For 15 crystals of space group Pmm2, formation energy and density of states near the Fermi level were computed at the PBEsol level using GPAW 26.7.0 and are summarized in the table. The mean atomic masses listed are formula-based values, not calculation results.

```
crystal     formation energy (eV/atom)  DOS within 0.2 eV of the Fermi level (states/eV per atom)  mean atomic mass (u)
TiFeSb2O6                       -1.680                                                       0.24                    44
TiNbAl2Rh4                      -0.623                                                       0.72                    76
Ti2AuPd                         -0.490                                                       1.14                   100
InCuTeO                         -0.422                                                       0.31                    80
HfTiMo2Si4                      -0.418                                                       0.43                    66
ScGaTe2H2                       -0.369                                                       0.21                    62
ScTaAlGa                        -0.337                                                       0.64                    81
TaV3Si3Ge                       -0.291                                                       0.65                    61
Ga2Hg3Pt3                       -0.117                                                       0.34                   166
HfTiCuBi3                       -0.109                                                       0.71                   153
Ag2AuSn                         -0.088                                                       0.26                   133
Mn2FeNi4Pt                      -0.071                                                       1.20                    74
Ga5Cd3                           0.029                                                       0.35                    86
CoNi2Cu2Rh                       0.100                                                       1.24                    68
SiSn2C                           0.455                                                       0.32                    69
```

The formation energy of SiSn2C, 0.455 eV/atom, is the maximum of the set. The minimum, -1.680 eV/atom, belongs to TiFeSb2O6. The data give no consistent trend linking formation energy to mean atomic mass.